A survey of gallium-doped crystals that contain oxygen: computed distance to the site's neighbours and change in volume per atom

For 7 gallium-doped crystals that contain oxygen, the distance to the site's neighbours and change in volume per atom listed in the table are results of calculations carried out with the unnamed code at the r2SCAN level.

| crystal | crystal structure | defect | mean distance to neighbours (Å) | change in volume (%) |
|---|---|---|---|---|
| CaGe2O5 | Pbam | Ga-doped, cell of 32 atoms | 1.9164 | 0.973 |
| BaSc2Se4O12 | P-1 | Ga-doped, cell of 38 atoms | 1.7631 | 0.796 |
| VCr2AlO6 | R3 | Ga-doped, cell of 40 atoms | 1.9908 | 0.790 |
| Mg3Zn2CdO6 | P31m | Ga-doped, cell of 36 atoms | 1.8662 | 0.518 |
| MgPbO3 | R3c | Ga-doped, cell of 40 atoms | 2.0236 | 0.286 |
| TiNiO3 | R-3 | Ga-doped, cell of 40 atoms | 2.0061 | 0.015 |
| Ag5Pb2O6 | P-31m | Ga-doped, cell of 26 atoms | 2.0337 | −5.353 |

The distance to the site's neighbours spans the range from 1.7631 Å for Ga-doped BaSc2Se4O12 to 2.0337 Å for Ga-doped Ag5Pb2O6. The data suggest that the change in volume per atom is generally smaller in crystals whose distance to the site's neighbours is larger. A counterexample is provided by Ga-doped CaGe2O5, whose distance to the site's neighbours is larger than that of Ga-doped BaSc2Se4O12 (1.9164 Å against 1.7631 Å) while its change in volume per atom is larger (0.973 % against 0.796 %).